**Calculated volume per atom, density and formation energy across crystals that contain germanium**

Here we compare 19 crystals that contain germanium by their volume per atom, density and formation energy. Every value comes from a PBE calculation in CP2K.

\begin{tabular}{lrrr}
\hline
crystal & volume per atom (Å³) & density (g/cm³) & formation energy (eV/atom) \\
\hline
GeSn (wurtzite) & 30.1 & 5.27 & 0.06 \\
Ge2Sb2Se5 (Cm) & 27.6 & 5.23 & -0.21 \\
GePb (I-4m2) & 26.7 & 8.70 & 0.28 \\
Ge4Se3S (P4/mmm) & 22.2 & 5.22 & -0.24 \\
Si7Ge3 (Imm2) & 21.4 & 3.22 & 0.03 \\
Si4Ge (R-3m) & 21.0 & 2.92 & 0.01 \\
InGeB (P6\_3/mmc) & 19.7 & 5.57 & 0.43 \\
MoGeSnC (P3m1) & 19.1 & 6.50 & 0.84 \\
MgZr4GeC2 (P-6m2) & 18.1 & 5.58 & -0.69 \\
ZrSiGe (F222) & 17.6 & 6.04 & -0.52 \\
YCu2SiGe (I4mm) & 16.6 & 6.33 & -0.53 \\
HfTiCu2Ge2 (Cmcm) & 15.7 & 8.78 & -0.46 \\
Si4GeSnO12 (C222) & 15.6 & 2.92 & -2.20 \\
Y3Ge6N11 (P4bm) & 14.0 & 5.07 & -0.49 \\
TaInGe2O6 (P4/mmm) & 13.6 & 6.58 & -1.46 \\
GeSnO3 (cubic perovskite) & 13.4 & 5.91 & -0.85 \\
ZnGeN2 (P3m1) & 12.1 & 5.69 & 0.04 \\
Si3Ge3N8 (Pm) & 11.7 & 4.20 & -0.53 \\
ZnGe2O5 (Cmcm) & 11.3 & 5.32 & -1.42 \\
\hline
\end{tabular}

The densities scatter without a clear trend when we order the crystals by volume per atom. To get the density, divide the mean atomic mass by the volume per atom. Mass in u over volume in Å³, times 1.6605, yields g/cm³. Compare HfTiCu2Ge2 and Si4GeSnO12: almost equal in volume per atom (15.7 Å³ and 15.6 Å³), they part ways in density (8.78 g/cm³ and 2.92 g/cm³). The 6 crystals that contain silicon have a mean density of 4.27 g/cm³, while the others average 6.11 g/cm³.